The table lists electron affinity, minimum direct gap and ionisation energy for 15 films that contain oxygen. All values were calculated at the HSE06@PBE level with GPAW 26.7.0. The calculations use structures previously relaxed with LDA.

| crystal | crystal structure | film | electron affinity (eV) | minimum direct gap (eV) | ionisation energy (eV) |
|---|---|---|---|---|---|
| SiO2(001) | P4_12_12 | 10.3 Å | 3.58 | 5.8 | 9.29 |
| HfSnO4(100) | Cmmm | 6.7 Å | 5.39 | 3.6 | 8.90 |
| Ga2O3(100) | C2/m | 5.9 Å | 4.17 | 4.2 | 8.33 |
| Li2NbBiO6(11-20) | R-3 | 7.7 Å | 5.64 | 2.7 | 8.30 |
| AlGaO3(001) | C2/m | 16.5 Å | 4.68 | 3.6 | 8.15 |
| MgSiO3(11-20) | R-3 | 4.7 Å | 2.31 | 5.8 | 7.98 |
| GaInO3(0001) | R-3 | 9.3 Å | 3.94 | 3.6 | 7.53 |
| Si2N2O(010) | Cmc2_1 | 8.2 Å | 2.94 | 4.6 | 7.44 |
| YClO(101) | P4/nmm | 13.2 Å | 1.59 | 5.9 | 7.32 |
| CaHfO2F2(11-20) | R3m | 7.3 Å | 1.01 | 6.3 | 7.25 |
| ZrO2(110) | I4_1/amd | 7.0 Å | 1.76 | 5.3 | 7.06 |
| In2O3(0001) | R-3c | 4.8 Å | 3.90 | 2.7 | 6.65 |
| BaCO3(001) | Pnma | 4.4 Å | 0.82 | 5.1 | 5.87 |
| CaZrO3(11-20) | P3m1 | 7.1 Å | 0.89 | 4.9 | 5.69 |
| HfO2(100) | P4_2/nmc | 5.3 Å | 1.53 | 4.1 | 5.64 |

In most cases, the larger the electron affinity, the smaller the minimum direct gap. One exception: electron affinity is 3.58 eV for SiO2(001) and 1.53 eV for HfO2(100), while minimum direct gap is 5.8 eV for SiO2(001) and 4.1 eV for HfO2(100), so the minimum direct gap of SiO2(001) is larger despite its larger electron affinity. The tendency also fails for YClO(101) relative to BaCO3(001). With electron affinity values of 1.59 eV and 0.82 eV, YClO(101) has the larger electron affinity, whereas its minimum direct gap of 5.9 eV is larger than the value of 5.1 eV for BaCO3(001). Mean minimum direct gap: 5.4 eV for the 3 crystals that contain silicon, 4.3 eV for the rest.